Volume per atom, effective hole mass and band gap of crystals that contain oxygen

This covers 8 crystals that contain oxygen. For each one the table gives volume per atom, effective hole mass and band gap, calculated with r2SCAN in the unnamed plane-wave code.

```
crystal      structure  volume per atom (Å³)  hole mass (mₑ)  band gap (eV)
ThHfSi2O8        I-4m2                 12.12           1.241            5.2
LuY3O6              Cm                 13.32           0.969            4.7
HfSiGeSnO8        Cmm2                 10.40           1.586            2.9
LaNbSiGeO8       I-4m2                 12.24           1.247            2.8
Ti2SnPb3O9          Cm                 13.05           0.652            2.6
NaLi3Cu4O4        Imm2                 12.39           4.382            1.6
BaSrCa2Sb2O       I4mm                 29.25           0.266            1.0
LuSiO             R-3m                 16.21           0.614            0.9
```

If you sort by band gap, the volume per atom mostly drops as you go. A larger band gap tends to mean a smaller volume per atom. LuY3O6 and LaNbSiGeO8 go against this. LuY3O6 has the larger band gap of the two (4.7 eV against 2.8 eV), but its volume per atom is larger: 13.32 Å³ against 12.24 Å³. LuSiO has the smallest band gap here, 0.9 eV. At the other end is ThHfSi2O8, with 5.2 eV.